The table below lists the calculated defect formation energy, maximum shift of a host atom and outward shift of the neighbours of 11 point defects in crystals that contain hafnium. All values were obtained with PBEsol in VASP.

\begin{tabular}{lrrrrr}
\hline
crystal & crystal structure & defect & defect formation energy (eV) & max. shift of a host atom (Å) & mean outward shift of neighbours (Å) \\
\hline
ZrHf & R-3m & Zr vacancy, cell of 31 atoms & 2.2 & 0.04 & -0.01 \\
HfO2 & P4\_2/nmc & O vacancy, +3\% biaxial strain in the (001) plane, cell of 23 atoms & 6.4 & 0.08 & -0.04 \\
HfTiSi4 & Amm2 & Hf vacancy, cell of 29 atoms & 3.2 & 0.24 & -0.13 \\
Zr2HfCN2 & P3m1 & Hf-on-Zr antisite (next to 3 C and 3 N), cell of 24 atoms & -0.1 & 0.03 & -0.02 \\
SrHfNi2Sb2 & R3m & Sb-on-Hf antisite, cell of 24 atoms & 2.4 & 0.09 & -0.01 \\
HfTiVN3 & P3m1 & V vacancy, cell of 23 atoms & 2.0 & 0.09 & 0.05 \\
HfSi4GeN8 & I-4 & Ge-on-Si antisite, cell of 28 atoms & 2.4 & 0.19 & 0.09 \\
SrHfCu10 & P6/mmm & Cu vacancy (site 1 of 3), cell of 35 atoms & 1.4 & 0.13 & -0.12 \\
Hf4TaC5 & I4/m & C vacancy (next to 4 Hf and 2 Ta), cell of 29 atoms & 1.1 & 0.17 & 0.09 \\
HfTi2N3 & P-3m1 & Ti vacancy (site 3 of 3), cell of 47 atoms & 4.0 & 0.09 & 0.07 \\
HfCo4Mo & F-43m & Co vacancy, cell of 23 atoms & 2.0 & 0.17 & 0.00 \\
\hline
\end{tabular}

Crystals that contain nitrogen, of which there are 4, show a mean outward shift of the neighbours of 0.05 Å, while the other crystals average −0.03 Å. The outward shift of the neighbours does not follow the maximum shift of a host atom in any evident way for this set of crystals.

All defects considered are neutral. Their energies are given for atoms exchanged with the pure elements.